## Change in volume per atom and distance to the site's neighbours for lead-doped crystals

This table lists change in volume per atom and distance to the site's neighbours for 12 lead-doped crystals. All values were calculated with PBEsol in VASP 6.6.1.

```
crystal,crystal structure,defect,change in volume (%),mean distance to neighbours (Å)
KLiTe,P4/nmm,"Pb-doped, +1.5% biaxial strain in the (001) plane, cell of 24 atoms",3.4,3.1474
Nb,bcc,"Pb-doped, cell of 32 atoms",0.9,2.9152
InSe,Pnnm,"Pb-doped, cell of 32 atoms",-0.9,2.9013
Cu2ZnSnSe4,I-42m,"Pb-doped, cell of 32 atoms",4.9,2.8589
YNiBi,I-4m2,"Pb-doped, +2% biaxial strain in the (001) plane, cell of 24 atoms",0.0,2.8026
LaCrO3,R-3c,"Pb-doped, cell of 40 atoms",-0.3,2.7049
GaIn2P3,P3m1,"Pb-doped, cell of 36 atoms",2.5,2.6970
AlGa2As2N,I-4m2,"Pb-doped, cell of 30 atoms",2.8,2.5076
TaNbC2,P-6m2,"Pb-doped, cell of 36 atoms",2.0,2.5013
YSc2N3,I4/mmm,"Pb-doped, cell of 30 atoms",2.3,2.4731
Y2Sc2InN5,R3m,"Pb-doped, cell of 40 atoms",0.5,2.3463
Ga4AsN3,P-43m,"Pb-doped, cell of 32 atoms",2.7,2.3399
```

The change in volume per atom ranges from -0.9 % for Pb-doped InSe to 4.9 % for Pb-doped Cu2ZnSnSe4. In this table, change in volume per atom and distance to the site's neighbours show no clear relation.